Point defects in crystals that contain hafnium: density of states near the Fermi level, maximum shift of a host atom and defect formation energy

Here we have 10 point defects in crystals that contain hafnium. For each one, the density of states near the Fermi level, maximum shift of a host atom and defect formation energy were calculated with LDA in VASP 6.6.1.

```
crystal,crystal structure,defect,DOS within 0.4 eV of the Fermi level (states/eV per atom),max. shift of a host atom (Å),defect formation energy (eV)
HfTi2WSi8,Pm,"Si vacancy (site 3 of 8), cell of 23 atoms",0.316,0.203,0.51
Hf3TiC4,R-3m,"Hf vacancy (site 2 of 2), cell of 31 atoms",0.293,0.074,10.13
HfTiW2Si4,Pmm2,"Ti-on-W antisite (site 1 of 2), cell of 32 atoms",0.529,0.026,-0.87
HfTiC2,R-3m,"C vacancy, cell of 27 atoms",0.212,0.124,1.09
Mg3Hf3Tl2,Amm2,"Tl vacancy (site 1 of 2), cell of 31 atoms",0.696,0.240,2.61
ZrHfAl,Ima2,"Hf-on-Zr antisite, cell of 24 atoms",1.001,0.019,0.10
ZrHfCN,P3m1,"Hf vacancy, cell of 35 atoms",0.321,0.145,7.03
HfTi2N2O,I4mm,"Ti vacancy (next to 5 N and 1 O), cell of 29 atoms",0.358,0.143,2.03
ZrHfMoN3,P3m1,"Hf vacancy (site 1 of 2), cell of 47 atoms",0.369,0.085,2.51
Hf3Si3P8,Imm2,"P vacancy (site 3 of 4), cell of 27 atoms",0.360,0.870,0.21
```

The P vacancy in Hf3Si3P8 has the largest maximum shift of a host atom here, 0.870 Å. The Hf-on-Zr antisite in ZrHfAl has the smallest, 0.019 Å. Now compare the defect formation energy with the maximum shift of a host atom. In this table there is no clear relation between them. Group the crystals. The 3 that contain silicon have a mean maximum shift of a host atom of 0.366 Å. The remaining ones have a mean of 0.119 Å. The defects carry no charge. Their energies are given for exchange of atoms with the pure elements.